## Crystals that contain cobalt: maximum atomic spin moment and degree of spin polarisation near the Fermi level

Listed below are 13 crystals that contain cobalt together with their maximum atomic spin moment and degree of spin polarisation near the Fermi level, as obtained from calculations with PBE in VASP.

| crystal | structure | max. spin moment of an atom (μB) | degree of spin polarisation (%) |
|---|---|---|---|
| Co3NiPdPt | Pmm2 | 1.86 | 73.17 |
| CoNiCu | Fmm2 | 1.72 | 72.16 |
| FeCoNi3Pt3 | Pmm2 | 3.05 | 69.10 |
| FeCo7 | Pmm2 | 2.44 | 66.28 |
| Co3Ni2Pt3 | R3m | 1.94 | 66.22 |
| MnCoNi6 | C2/m | 3.27 | 63.83 |
| Fe2CoNi | Cm | 2.59 | 62.59 |
| CoNiGe2 | Pmm2 | 0.45 | 45.97 |
| Co3Rh | Cmc2_1 | 1.80 | 45.47 |
| Co8RhRu | P3m1 | 1.74 | 37.30 |
| Al3Co2Rh | P4/mmm | 0.21 | 31.56 |
| TiCrCo4 | F-43m | 2.60 | 8.25 |
| Fe4Co | I4/m | 2.51 | 0.05 |

The largest maximum atomic spin moment in the table belongs to MnCoNi6 (3.27 μB), whereas the smallest maximum atomic spin moment is found for Al3Co2Rh (0.21 μB). For the crystals considered here, the degree of spin polarisation near the Fermi level and the maximum atomic spin moment vary largely independently of each other. Averaged over the 3 crystals that contain rhodium, the maximum atomic spin moment is 1.25 μB. The average for the other crystals is 2.24 μB.